### Ionisation energy, band gap and electron affinity of films with (11-20) faces

The table lists 6 films with (11-20) faces with their ionisation energy, band gap and electron affinity. Every value comes from my RPBE calculations in GPAW. The atomic positions and cells were taken from a prior PBEsol relaxation.

| crystal | crystal structure | film | ionisation energy (eV) | band gap (eV) | electron affinity (eV) |
|---|---|---|---|---|---|
| GaAlN2(11-20) | P3m1 | 4.7 Å | 5.3 | 1.723 | 3.59 |
| CdZnS2(11-20) | P3m1 | 7.9 Å | 6.1 | 2.340 | 3.76 |
| In2SbAs(11-20) | P3m1 | 8.9 Å | 4.8 | 1.048 | 3.77 |
| ZnHgS2(11-20) | P3m1 | 7.9 Å | 5.8 | 1.699 | 4.13 |
| In2SbP(11-20) | R3m | 6.6 Å | 4.6 | 0.377 | 4.26 |
| GaInAsN(11-20) | P3m1 | 5.4 Å | 4.6 | 0.253 | 4.38 |

Of all the crystals here, GaInAsN(11-20) has the largest electron affinity, 4.38 eV, and GaAlN2(11-20) the smallest electron affinity, 3.59 eV. Where the electron affinity is larger, the band gap is mostly smaller. An exception I noticed is CdZnS2(11-20): its electron affinity of 3.76 eV is above the 3.59 eV of GaAlN2(11-20), but its band gap, 2.340 eV, is larger than the 1.723 eV I get for GaAlN2(11-20). The 3 crystals that contain indium have a mean electron affinity of 4.14 eV. For the others it is 3.83 eV. Although CdZnS2(11-20) and In2SbAs(11-20) are about level in electron affinity, at 3.76 eV and 3.77 eV, they are well apart in band gap, at 2.340 eV and 1.048 eV.